**Computed maximum gap near the Fermi level and change in volume per atom for silicon-doped crystals that contain sulfur**

Calculated values of maximum gap near the Fermi level and change in volume per atom for 9 silicon-doped crystals that contain sulfur are collected in the table. The calculations used r2SCAN+rVV10 in the unnamed code.

| crystal | crystal structure | defect | max. gap near the Fermi level (eV) | change in volume (%) |
|---|---|---|---|---|
| CuIrGeS4 | Imma | Si-doped, cell of 28 atoms | 0.85 | -1.09 |
| GaS | P6_3/mmc | Si-doped, cell of 32 atoms | 1.62 | -0.71 |
| ZnCu2GeS4 | I-42m | Si-doped, cell of 40 atoms | 0.93 | -0.66 |
| PdGeS3 | C2/m | Si-doped, cell of 30 atoms | 1.34 | -0.50 |
| Ga2In2Se3S | P3m1 | Si-doped, +1% biaxial strain in the (0001) plane, cell of 32 atoms | 0.51 | -0.38 |
| CdS | zinc blende | Si-doped, cell of 32 atoms | 1.06 | 0.24 |
| HfS3 | P2_1/m | Si-doped, cell of 32 atoms | 0.38 | 0.53 |
| ZnS | zinc blende | Si-doped, cell of 32 atoms | 1.47 | 2.01 |
| InS | Pnnm | Si-doped, cell of 32 atoms | 1.43 | 4.74 |

The maximum gap near the Fermi level does not follow the change in volume per atom in any clear way across these crystals.